This table collects the calculated formation energy, density and volume per atom of 11 crystals of space group P3m1. All values come from MACE-MPA-0 calculations carried out in MACE 0.3.16.

\begin{tabular}{lrrr}
\hline
crystal & formation energy (eV/atom) & density (g/cm³) & volume per atom (Å³) \\
\hline
Cd5HgTe6 & -0.442 & 5.735 & 36.9 \\
LaYTe3 & -1.388 & 5.684 & 35.7 \\
Ge3Sn7C2 & 0.457 & 5.351 & 27.7 \\
Cd6SeS5 & -0.641 & 4.696 & 26.9 \\
ZnHgSeS & -0.428 & 6.213 & 25.2 \\
SrZn2AsP & -0.679 & 4.897 & 22.0 \\
IrRu & -0.023 & 17.249 & 14.1 \\
CdGeN2 & 0.243 & 6.317 & 14.0 \\
CdSiCO & 0.051 & 4.998 & 14.0 \\
Ni6Ru2Si3Ge & -0.392 & 8.365 & 11.8 \\
Ti2TaWN4 & -1.088 & 10.677 & 10.0 \\
\hline
\end{tabular}

Judged from this table, formation energy and volume per atom are not related in any obvious manner.